## Calculated volume per atom, density and Young's modulus of crystals that contain gallium

Here we summarize PBEsol calculations in GPAW of the volume per atom, density and Young's modulus for 6 crystals that contain gallium. The mean atomic mass is included for reference and follows from the formula, not from any calculation.

```
crystal     structure  volume per atom (Å³)  density (g/cm³)  mean atomic mass (u)  Young's modulus (GPa)
GaAgTe2         I-42d                  29.8            6.038                 108.2                     49
AlGaCdS4          I-4                  22.2            3.604                  48.2                     57
GaTe        rock salt                  24.4            6.719                  98.7                     62
AgGaS2           P3m1                  18.5            5.431                  60.4                     74
AlGa2SbAs2       Imm2                  24.9            4.873                  73.0                     92
AlGa2As3         Imm2                  23.0            4.705                  65.2                    103
```

Of all the crystals listed, GaTe has the highest density (6.719 g/cm³) and AlGaCdS4 the lowest (3.604 g/cm³). Crystals with a higher mean atomic mass mostly have a higher density as well, though the trend is not strict. The trend does not hold for GaAgTe2 and GaTe. With 108.2 u against 98.7 u, GaAgTe2 has the higher mean atomic mass, and still its density, at 6.038 g/cm³, is lower than that of GaTe, at 6.719 g/cm³. For GaAgTe2 the atoms are heavier than for GaTe, but the volume per atom is larger as well, 29.8 Å³ against 24.4 Å³. This extra room is what makes GaAgTe2 the less dense crystal. If we split the table, the 3 crystals that contain aluminium come to a mean density of 4.394 g/cm³, compared with 6.063 g/cm³ for the remaining ones.